## Calculated values: c-axis thermal expansion coefficient at 300 K and elastic constant C12 of crystals of three elements

Listed below are the c-axis thermal expansion coefficient at 300 K and elastic constant C12 of 9 crystals of three elements. All values were calculated with PET-OMAD-S in UPET 0.3.1.

| crystal | structure | c-axis thermal expansion coefficient at 300 K (×10⁻⁶/K) | C12 (GPa) |
|---|---|---|---|
| MgZnO2 | R-3m | 12 | 111 |
| Cs2HgO2 | I4/mmm | 7 | 15 |
| ScAlN2 | P4/mmm | 17 | 45 |
| K2PtC2 | P-3m1 | -4 | 19 |
| KYSe2 | R-3m | 6 | 20 |
| BaMg2Bi2 | P-3m1 | 29 | 18 |
| LuCuS2 | P3m1 | -14 | 55 |
| NbAlRu2 | P4/mmm | 8 | 159 |
| VSiGe | I4mm | 12 | 143 |

Of all entries, BaMg2Bi2 has the largest c-axis thermal expansion coefficient at 300 K and LuCuS2 the smallest c-axis thermal expansion coefficient at 300 K, with 29 ×10⁻⁶/K and -14 ×10⁻⁶/K. The data show no clear connection between the c-axis thermal expansion coefficient at 300 K and the elastic constant C12.